# Densities of states near the Fermi level of crystals that contain antimony

For 6 crystals that contain antimony, the densities of states near the Fermi level were calculated with RPBE using GPAW, and the results are given below. Structural relaxation had been done earlier with r2SCAN, and those structures were used as input. The mean atomic mass required no calculation. It was determined from the formula of each crystal.

```
crystal,structure,mean atomic mass (u),DOS within 0.2 eV of the Fermi level (states/eV per atom)
SrSn2Sb2,P-3m1,114,0.53
PbSbS2,P6_3/mmc,98,0.31
GaInSb2,R-3m,107,0.59
AlInSbN,P3m1,69,0.21
InAuPdSb,F-43m,135,0.76
GaInSbN,P3m1,80,0.19
```

The calculated density of states near the Fermi level was highest for InAuPdSb (0.76 states/eV per atom) and lowest for GaInSbN (0.19 states/eV per atom). As a tendency, the density of states near the Fermi level was higher for crystals with a higher mean atomic mass. Against this tendency, the density of states near the Fermi level of SrSn2Sb2 (0.53 states/eV per atom) was lower than that of GaInSb2 (0.59 states/eV per atom), even though its mean atomic mass was higher (114 u against 107 u).